Using VASP 6.6.1, the volume per atom and density of the 11 crystals of two elements collected in this table were computed with optPBE-vdW.

```
crystal              volume per atom (Å³)  density (g/cm³)
BeTe (zinc blende)                  23.08             4.91
ScF3 (ReO3 type)                    16.86             2.51
HgTe (zinc blende)                  37.39             7.29
NbRh (P4/mmm)                       15.94            10.20
Mg3Sb2 (P-3m1)                      26.78             3.92
SnSe2 (CdI2 type)                   27.85             5.50
TaF3 (ReO3 type)                    17.68             5.59
InPd (CsCl type)                    18.29            10.04
GaAs (zinc blende)                  24.08             4.99
Au2Pb (cubic Laves)                 22.63            14.70
BaS (rock salt)                     33.75             4.17
```

At the upper end of the range of volume per atom lies HgTe with 37.39 Å³, and at the lower end NbRh with 15.94 Å³. Comparing the density with the volume per atom across the table reveals no systematic trend.

The density follows from the mean atomic mass and the volume per atom: dividing the former, in u, by the latter, in Å³, and multiplying by 1.6605 yields g/cm³. A similar density does not guarantee a similar volume per atom: SnSe2 and TaF3 have 5.50 g/cm³ and 5.59 g/cm³, respectively, but 27.85 Å³ and 17.68 Å³.